### Results for crystals of space group Fmmm that contain indium: formation energy and density

The table lists formation energy and density for 9 crystals of space group Fmmm that contain indium, calculated with PBEsol in VASP. Only the mean atomic mass is not computed here. It is derived from the formula.

```
crystal     formation energy (eV/atom)  mean atomic mass (u)  density (g/cm³)
Sc2AlInN4                        -1.23                    36             5.47
Sc3InN4                          -1.49                    38             5.49
AlInCu                           -0.03                    68             6.72
Y3InAs2Br6                       -1.27                    84             4.67
YIn3As2Br6                       -0.71                    89             4.96
GaInTeSe                         -0.35                    98             6.06
GaIn2                             0.03                   100             7.20
In2Cd3Ag3                         0.00                   111             9.48
In3Sn2                            0.00                   116             7.44
```

Crystals with a higher density mostly have a higher formation energy. Sc3InN4 and YIn3As2Br6 run against this: Sc3InN4 has the higher density (5.49 g/cm³ against 4.96 g/cm³), yet its formation energy is lower, -1.49 eV/atom against -0.71 eV/atom. The formation energy is highest for GaIn2 and lowest for Sc3InN4, at 0.03 eV/atom and -1.49 eV/atom.